**Computed values of band gaps in crystals of space group Cm**

VASP was used with PBE+D4 to calculate band gaps. The calculations cover 7 crystals of space group Cm. The table below gives the results. Structure relaxation was done in a separate step with PBE+D3(BJ). The chemical formula alone gives the mean atomic mass. It is listed for reference, not as a calculated result.

| crystal | mean atomic mass (u) | band gap (eV) |
|---|---|---|
| Bi3SbTe6 | 151.43 | 0.16 |
| Al2Ga4Tl6Se9S3 | 98.59 | 0.21 |
| Al4Ga2Tl6Se9S3 | 95.02 | 0.38 |
| In6TeSe2S3 | 89.22 | 0.39 |
| In3Se2S | 89.08 | 0.47 |
| AlGa3Te2Se2 | 81.16 | 0.47 |
| GaIn2Se2S | 81.56 | 0.62 |

- The band gap ranges from 0.16 eV for Bi3SbTe6 to 0.62 eV for GaIn2Se2S.
- Crystals with a larger band gap mostly have a lower mean atomic mass.
- Compare GaIn2Se2S with AlGa3Te2Se2. The band gap is 0.62 eV for GaIn2Se2S and 0.47 eV for AlGa3Te2Se2, so it is larger for GaIn2Se2S. The mean atomic mass is 81.56 u for GaIn2Se2S and 81.16 u for AlGa3Te2Se2, which is higher for GaIn2Se2S.
- The mean band gap is 0.49 eV for the 3 crystals that contain indium and 0.30 eV for all others.

Calculations with PBE+D4 usually underestimate band gaps compared with measurements.